We calculated volume per atom and density of states near the Fermi level for 17 crystals that contain platinum. The runs used PBE+D3(BJ) in VASP. Results are in the table. Unlike the other columns, mean atomic mass is not a calculated value. It is set by the formula.

| crystal | structure | volume per atom (Å³) | DOS within 0.2 eV of the Fermi level (states/eV per atom) | mean atomic mass (u) |
|---|---|---|---|---|
| NbPtTe4 | P2/m | 25.69 | 0.647 | 133.1 |
| HfPt2Te5Se | P3m1 | 25.36 | 0.292 | 142.8 |
| VPtTe4 | P2/m | 24.70 | 0.579 | 126.1 |
| PtBi2 | I4/mmm | 24.24 | 0.437 | 204.3 |
| HfPtTeSe3 | P3m1 | 23.66 | 0.199 | 123.0 |
| HgPtSb3 | I4mm | 22.95 | 0.530 | 152.2 |
| NbPt2Te4S2 | P3m1 | 22.51 | 0.569 | 117.5 |
| PdPt3Te4 | Cm | 22.23 | 0.511 | 150.3 |
| ZrPt2Se6 | P-3m1 | 21.43 | 0.155 | 106.1 |
| NbPtSe4 | C2/m | 21.33 | 0.628 | 100.6 |
| PtTeS | P-6m2 | 20.58 | 0.562 | 118.2 |
| LiPtSb3 | I4mm | 20.44 | 0.488 | 113.5 |
| PtPbS4 | P-3m1 | 20.13 | 0.170 | 88.4 |
| PtMoSe4 | P-6m2 | 20.08 | 0.528 | 101.2 |
| VPt2Se6 | C2/m | 20.04 | 0.461 | 101.7 |
| Pt2Se3S | Cm | 19.19 | 0.191 | 109.9 |
| PtReSe2S2 | P3m1 | 18.56 | 0.784 | 100.6 |

In most cases, a larger volume per atom goes with a higher mean atomic mass. An exception: NbPtSe4 has a larger volume per atom than Pt2Se3S (21.33 Å³, 19.19 Å³), but a lower mean atomic mass (100.6 u, 109.9 u).